This table holds the maximum zone-centre phonon frequency without LO shift, lattice parameter a and density that I calculated for 10 crystals of the Cu3Au type. The calculations were done with LDA in SIESTA 5.4.2.

```
crystal,"max. phonon at Γ, no LO shift (cm⁻¹)",a (Å),density (g/cm³)
LiGa3,328.36,3.96,5.79
Fe3Ge,298.35,3.55,8.92
Cu3Pt,259.89,3.62,13.46
Ru3Ge,222.94,3.78,11.58
RhRu3,190.66,3.75,12.75
CrIr3,189.37,3.75,19.82
HgPt3,186.47,3.98,20.77
Au3Pt,177.39,4.02,20.14
InAg3,175.50,4.11,10.49
InCd3,143.23,4.37,8.99
```

- Sorting by maximum zone-centre phonon frequency without LO shift shows a tendency: the crystals with a higher maximum zone-centre phonon frequency without LO shift mostly have a smaller lattice parameter a.
- This does not hold for LiGa3 and RhRu3. Although LiGa3 has the higher maximum zone-centre phonon frequency without LO shift (328.36 cm⁻¹ against 190.66 cm⁻¹), its lattice parameter a of 3.96 Å is larger than that of RhRu3, 3.75 Å.
- The largest value of maximum zone-centre phonon frequency without LO shift in this set, 328.36 cm⁻¹, is that of LiGa3. The smallest, 143.23 cm⁻¹, is that of InCd3.